**Calculated maximum zone-centre phonon frequency without LO shift, mean nearest-neighbour distance, formation energy and minimum optical phonon frequency of crystals of four elements**

The following table contains calculated values of maximum zone-centre phonon frequency without LO shift, mean nearest-neighbour distance, formation energy and minimum optical phonon frequency for 17 crystals of four elements. The calculations were carried out in SIESTA with LDA.

```
crystal       structure  max. phonon at Γ, no LO shift (cm⁻¹)  mean nearest-neighbour distance (Å)  formation energy (eV/atom)  min. optical phonon at Γ (cm⁻¹)
Mg4HfSiO8         F-43m                                   863                               1.8603                       -3.35                           153.26
MgZnGe2O6            R3                                   698                               1.8978                       -2.30                           150.49
PdPtTeSe           Pmm2                                   264                               2.4863                       -0.05                            75.38
NbWI2N2              Cm                                   521                               2.2973                       -0.47                            74.49
Al2Cu2TeS3           C2                                   439                               2.2978                       -0.77                            67.28
Na2Li2TeSe          R3m                                   296                               2.7809                       -1.07                            58.58
BaSrW2O8            I-4                                   935                               1.9238                       -3.06                            57.68
GaIn2As2P          Imm2                                   330                               2.4674                       -0.25                            54.24
InAg5SnSb          Pmm2                                   162                               2.8845                        0.07                            47.55
AlGa3SbP3          P3m1                                   453                               2.3877                       -0.27                            43.50
GaInSbAs           P3m1                                   227                               2.5990                       -0.09                            34.38
MgScS2I           I-4m2                                   398                               2.5252                       -1.67                            33.42
In4As2PN             Cm                                   459                               2.3774                       -0.11                            31.18
CuPbTeS             R3m                                   334                               2.4026                       -0.08                            23.57
In4Te2SeS          P3m1                                   242                               2.7019                       -0.40                            22.12
Zn4Hg2Te3Se3       P3m1                                   258                               2.5082                       -0.29                            17.21
BaSiSO6           F-43m                                   669                               1.8531                       -1.85                          -349.05
```

When the crystals are compared in pairs, the one with the larger mean nearest-neighbour distance usually has the lower maximum zone-centre phonon frequency without LO shift. The trend does not hold everywhere. Compared with BaSiSO6, BaSrW2O8 has a larger mean nearest-neighbour distance (1.9238 Å against 1.8531 Å), but its maximum zone-centre phonon frequency without LO shift is higher (935 cm⁻¹ against 669 cm⁻¹).

Imaginary phonon frequencies are reported in the table as negative values. It follows from such a value that the structure is unstable in its present form.